# Point defects in crystals that contain copper: calculated density of states near the Fermi level and maximum atomic spin moment

Calculations with GPAW at the LDA level supply the density of states near the Fermi level and maximum atomic spin moment of the 7 point defects in crystals that contain copper assembled in the table.

| crystal | crystal structure | defect | DOS within 0.4 eV of the Fermi level (states/eV per atom) | max. spin moment of an atom (μB) |
|---|---|---|---|---|
| NiCu9Pt2 | P4/mmm | 5.56% Mn | 0.42 | 3.2 |
| CrCuSe2 | R3m | Se vacancy (6-fold site), cell of 27 atoms | 0.26 | 2.7 |
| Cu | fcc | 12.5% V | 0.67 | 1.8 |
| CoNiCu | P3m1 | Co-on-Cu antisite, cell of 27 atoms | 1.10 | 1.5 |
| AlCu | R-3m | Fe-doped, cell of 32 atoms | 0.37 | 1.1 |
| Al2CoCu | P4/mmm | Co-on-Al antisite, cell of 32 atoms | 0.52 | 0.9 |
| CuC2S2N2 | – | Fe-doped, sheet, cell of 35 atoms | 0.34 | 0.8 |

At one end of the range of densities of states near the Fermi level stands the Co-on-Cu antisite in CoNiCu with 1.10 states/eV per atom, at the other the Se vacancy in CrCuSe2 with 0.26 states/eV per atom. Within this table, the density of states near the Fermi level and the maximum atomic spin moment show no clear relation to each other.